**Computed density, formation energy, mean nearest-neighbour distance and band gap for crystals of four elements**

For 15 crystals of four elements we calculated the density, formation energy, mean nearest-neighbour distance and band gap with SCAN, using VASP. The results are collected in the table below.

```
crystal,density (g/cm³),formation energy (eV/atom),mean nearest-neighbour distance (Å),band gap (eV)
Li2GaRhO4 (P-3m1),4.6,-1.676,1.832,1.3
CaTaNO2 (P4mm),6.6,-2.610,2.014,2.6
ZrTiPb2O6 (Pmm2),7.9,-2.654,2.037,2.7
HfTiCrN3 (I4mm),8.8,-1.627,2.061,0.0
BaTi2SnO6 (P4/mmm),6.0,-2.950,2.129,1.8
BaHf2PbO6 (Pmm2),9.4,-3.306,2.170,4.0
Sr2ZrSnO6 (I4/m),5.9,-3.110,2.171,4.8
Mg3Zn3Se4O2 (R32),4.4,-1.074,2.262,0.0
HfTiSO (P3m1),8.7,-2.006,2.331,0.0
BaNa2SiS4 (I-42m),2.9,-1.552,2.417,3.4
Al3SbAsP (P3m1),3.6,-0.455,2.447,0.7
GaInSbAs (Pmm2),5.6,-0.211,2.586,0.0
CsLuCdS3 (Cmcm),5.1,-1.625,2.698,3.2
SrMg2AlIn (I4mm),3.5,-0.301,2.924,0.0
SrMg2InSn (I4mm),4.5,-0.505,3.006,0.0
```

Sorting by density and by formation energy gives broadly opposite orders, since crystals with a higher density tend to have a lower formation energy. A counterexample: HfTiCrN3 (density 8.8 g/cm³, formation energy −1.627 eV/atom) and Sr2ZrSnO6 (density 5.9 g/cm³, formation energy −3.110 eV/atom). The density of HfTiCrN3 is higher, yet its formation energy is higher.